What this table holds is the minimum direct gap and ionisation energy of 16 films with (100) faces. None of it is measured: every value comes from revPBE calculations run in SIESTA. All crystal structures had been relaxed with PBE before these calculations were run.

```
crystal          crystal structure    film  minimum direct gap (eV)  ionisation energy (eV)
NbAlO4(100)                   C2/m  11.7 Å                     3.26                     7.5
SrZrTiPbO6(100)                I-4  11.4 Å                     2.60                     5.5
ZrHfO4(100)                  I-4m2   4.0 Å                     4.72                     7.1
Zn2CdSeS2(100)                Imm2   6.0 Å                     2.25                     5.6
AlGaO3(100)                   C2/m  15.7 Å                     2.68                     6.8
ZrO2(100)                   Pca2_1   8.0 Å                     3.72                     6.7
SiGeN2O(100)                  P2_1  14.5 Å                     3.09                     6.6
Al4GaAs2P3(100)               Imm2   7.9 Å                     1.41                     5.4
Ga5Sb4As(100)                I-4m2   6.5 Å                     0.30                     4.4
SiGeO4(100)                   Cmmm  12.3 Å                     2.48                     7.8
YSc4N5(100)                   C2/m   9.4 Å                     0.69                     3.3
TiWO5(100)                  Pmn2_1   9.5 Å                     1.61                     6.3
ZnSiO3(100)                   C2/m   5.0 Å                     2.15                     6.3
HfO2(100)                 P4_2/nmc   7.2 Å                     3.90                     5.7
TaVO5(100)                  Pmn2_1   3.8 Å                     2.19                     6.6
Al2GaAs3(100)                I-4m2   6.1 Å                     0.67                     5.1
```

There is a tendency here: where the minimum direct gap is larger, the ionisation energy is usually higher too. Compare HfO2(100) with SiGeO4(100). The minimum direct gap is larger for HfO2(100) (3.90 eV against 2.48 eV), but the ionisation energy of HfO2(100) is lower (5.7 eV against 7.8 eV).